Table of band gap and mean nearest-neighbour distance for crystals that contain oxygen

The band gap and mean nearest-neighbour distance in this table come from r2SCAN calculations in VASP 6.6.1 and cover 10 crystals that contain oxygen.

| crystal | structure | band gap (eV) | mean nearest-neighbour distance (Å) |
|---|---|---|---|
| KCdHCO3 | P-6m2 | 1.968 | 1.6615 |
| ScInCd2O5 | P6_3/mmc | 1.339 | 2.1537 |
| Ba4Sb2O | I4/mmm | 0.959 | 3.0317 |
| K2CO3 | P2_1/c | 4.613 | 1.7735 |
| BaSrHfSnO6 | P4_2/m | 4.911 | 2.2032 |
| NaLaHf2O6 | Imm2 | 4.670 | 2.1285 |
| TiGe2SnO6 | Fm-3m | 2.186 | 2.1065 |
| NaLaZrHfO6 | F-43m | 3.237 | 2.2121 |
| LaZnSbO | P4/nmm | 0.198 | 2.5628 |
| Ca2TiRuO6 | I4/m | 0.000 | 2.0433 |

Knowing the mean nearest-neighbour distance of a crystal here tells you little about its band gap. For NaLaHf2O6 the mean nearest-neighbour distance is 2.1285 Å and for TiGe2SnO6 it is 2.1065 Å, nearly the same, while the band gap is 4.670 eV for NaLaHf2O6 and 2.186 eV for TiGe2SnO6.